Maximum atomic spin moment and distance to the site's neighbours of point defects in crystals that contain oxygen

For 19 point defects in crystals that contain oxygen, the maximum atomic spin moment and distance to the site's neighbours were calculated with PBEsol using Quantum ESPRESSO, and the results are collected in the table below.

```
crystal       crystal structure                      defect  max. spin moment of an atom (μB)  mean distance to neighbours (Å)
BaAlBO3F2                 P-62c   K-doped, cell of 48 atoms                             0.043                           2.9511
Bi2SeO2                  I4/mmm   P-doped, cell of 25 atoms                             0.420                           2.5940
LiZn3SbO6                  R-3c  Pt-doped, cell of 44 atoms                             0.642                           2.4105
SiGeN2O                    P2_1                     8.33% S                             0.138                           2.2946
Ti2GaCuO6                    R3  Pd-doped, cell of 40 atoms                             0.625                           2.1798
CaZn3O4                    Amm2                       25% N                             0.575                           2.0620
Li4H8Br3ClO4                 Pm                      25% Ni                             0.875                           2.0139
HfTiO4                 P2_12_12  Nb-doped, cell of 24 atoms                             0.219                           2.0077
CdCuO2                     P3m1                      25% Fe                             3.229                           1.9795
Cu2GeO4                I4_1/amd  Li-doped, cell of 28 atoms                             0.473                           1.9745
HfGe3O8                    Cmmm                     12.5% N                             0.659                           1.9657
VMnCuO4                    Cmcm  Hf-doped, cell of 28 atoms                             3.621                           1.9564
LaAlO3                     Cmcm  Mg-doped, cell of 30 atoms                             0.147                           1.9399
Ta2NbVO10                    Pm                        5% N                             0.485                           1.8760
BaTiO3                      R3m   V-doped, cell of 35 atoms                             0.526                           1.8583
LiLa2FeO6                   R-3  Mn-doped, cell of 40 atoms                             2.189                           1.8471
VAgSeO                     Pmm2                       25% N                             1.272                           1.8238
TiSi3O8                    P2/m                     12.5% N                             0.559                           1.8236
V2AlAuO7                     C2  Mo-doped, cell of 33 atoms                             0.153                           1.8053
```

For this set of crystals, the distance to the site's neighbours neither rises nor falls consistently with the maximum atomic spin moment. The largest maximum atomic spin moment here is that of Hf-doped VMnCuO4, 3.621 μB, and the smallest is found for K-doped BaAlBO3F2, 0.043 μB.